# Results for films that contain yttrium: mean nearest-neighbour distance and surface energy

For this report I calculated the mean nearest-neighbour distance and surface energy of 9 films that contain yttrium with PBEsol, using VASP, and the results are collected in the table.

| crystal | crystal structure | film | mean nearest-neighbour distance (Å) | surface energy (J/m²) |
|---|---|---|---|---|
| LaYSi(100) | I4/mmm | 4.4 Å | 2.8972 | 0.92 |
| YInN2(110) | P4/mmm | 9.5 Å | 2.3141 | 0.93 |
| Y2CoAgBi2(11-20) | R3m | 4.6 Å | 2.6155 | 1.01 |
| YScN2(110) | P4/mmm | 9.4 Å | 2.2323 | 1.04 |
| Y2Sc3N5(110) | I4/mmm | 7.0 Å | 2.2224 | 1.11 |
| YSc2In3N6(100) | C2/m | 20.9 Å | 2.2642 | 1.20 |
| LaYO3(010) | P2_1/m | 5.6 Å | 2.1914 | 1.27 |
| YSc3In2N6(100) | C2/m | 14.6 Å | 2.1996 | 2.23 |
| Y2Si3N4O3(100) | P-42_1m | 7.6 Å | 1.7322 | 2.57 |

As far as I can see, the surface energy tends to be lower where the mean nearest-neighbour distance is larger, with some exceptions. I noticed at least one case that does not fit. With 2.6155 Å, the mean nearest-neighbour distance of Y2CoAgBi2(11-20) is larger than the 2.3141 Å of YInN2(110), but the surface energy of Y2CoAgBi2(11-20) is higher, at 1.01 J/m² against 0.93 J/m². Of all the crystals in the table, Y2Si3N4O3(100) has the highest surface energy (2.57 J/m²) and LaYSi(100) the lowest (0.92 J/m²).